Calculated density of states near the Fermi level, formation energy and mean nearest-neighbour distance of crystals of space group F-43m

For 15 crystals of space group F-43m, the density of states near the Fermi level, formation energy and mean nearest-neighbour distance were calculated with PBE using CP2K and are given below. It cannot be concluded from these calculations that all of the crystals can be made. Some exist only on paper.

| crystal | DOS within 0.2 eV of the Fermi level (states/eV per atom) | formation energy (eV/atom) | mean nearest-neighbour distance (Å) |
|---|---|---|---|
| YTaZnRe | 0.73 | 0.09 | 2.8830 |
| TaNbW2 | 0.70 | −0.07 | 2.7990 |
| AlCdNiCu | 0.40 | 0.04 | 2.6575 |
| SrNbTlWO6 | 0.25 | −2.27 | 2.1648 |
| LiMgCdPd | 0.36 | −0.46 | 2.8263 |
| ScZrPd4 | 0.88 | −0.57 | 2.8074 |
| BaSrZrNbO6 | 0.22 | −3.03 | 2.2326 |
| Li2PtSb | 0.32 | −0.62 | 2.7668 |
| CsSrNbWO6 | 0.25 | −2.36 | 2.1816 |
| LuYMgOs | 0.59 | −0.12 | 3.0346 |
| AlCu2Au | 0.27 | −0.22 | 2.6404 |
| CaZrRuPbO6 | 0.26 | −2.05 | 2.1662 |
| ScTaZnRe | 0.64 | −0.15 | 2.7967 |
| CaZrNbPbO6 | 0.34 | −2.54 | 2.2024 |
| AlNiCuPt | 0.51 | −0.44 | 2.5776 |

- With 3.0346 Å, the mean nearest-neighbour distance of LuYMgOs is the largest in the table. That of SrNbTlWO6, 2.1648 Å, is the smallest.
- In most cases, the density of states near the Fermi level is higher where the mean nearest-neighbour distance is larger.
- An exception is formed by LiMgCdPd and ScTaZnRe: LiMgCdPd has the larger mean nearest-neighbour distance (2.8263 Å against 2.7967 Å), yet its density of states near the Fermi level is lower (0.36 states/eV per atom against 0.64 states/eV per atom).
- BaSrZrNbO6 and CaZrRuPbO6 constitute a further case that runs counter to the tendency. The mean nearest-neighbour distance is larger for BaSrZrNbO6, at 2.2326 Å versus 2.1662 Å, whereas the density of states near the Fermi level is lower for BaSrZrNbO6 (0.22 states/eV per atom) than for CaZrRuPbO6 (0.26 states/eV per atom).
- Nearly equal mean nearest-neighbour distance (2.7990 Å for TaNbW2, 2.7668 Å for Li2PtSb) does not imply similar density of states near the Fermi level here, as the values of 0.70 states/eV per atom and 0.32 states/eV per atom show.